For this part of the report we calculated the work function, density of states near the Fermi level and surface energy of 11 films that contain aluminium using PBEsol in VASP, and the results are collected in the table.

```
crystal,crystal structure,film,work function (eV),DOS within 0.2 eV of the Fermi level (states/eV per atom),surface energy (J/m²)
TaAlOs2(110),Heusler,6.5 Å,4.86,0.824,3.107
MnAlFe2(110),Heusler,7.9 Å,4.82,1.292,2.965
Hf3AlN(110),Cmcm,6.3 Å,3.58,0.988,2.416
NbAl2Ni(100),I-4m2,5.7 Å,4.29,0.731,2.091
TiAl(101),P4/mmm,9.2 Å,4.38,1.256,1.895
Al3Ni(010),Pnma,3.7 Å,4.17,0.834,1.848
YAlSi(110),Cmcm,7.4 Å,3.95,0.577,1.603
Al2Cu3(001),C2/m,15.5 Å,4.47,0.293,1.562
AlAg(11-20),R-3m,4.4 Å,4.54,0.652,1.184
Al3Sn(100),I4/mmm,8.5 Å,4.31,0.502,0.721
AlInBSb3(010),Cm,6.2 Å,4.76,0.220,0.584
```

The highest surface energy we found belongs to TaAlOs2(110), at 3.107 J/m². The lowest belongs to AlInBSb3(010), at 0.584 J/m². Most of the time, the crystals whose surface energy is higher are also the ones whose density of states near the Fermi level is higher. TaAlOs2(110) and TiAl(101) depart from this pattern. The surface energy is higher for TaAlOs2(110) (3.107 J/m²) than for TiAl(101) (1.895 J/m²), yet the density of states near the Fermi level of TaAlOs2(110), at 0.824 states/eV per atom, is lower than the 1.256 states/eV per atom found for TiAl(101).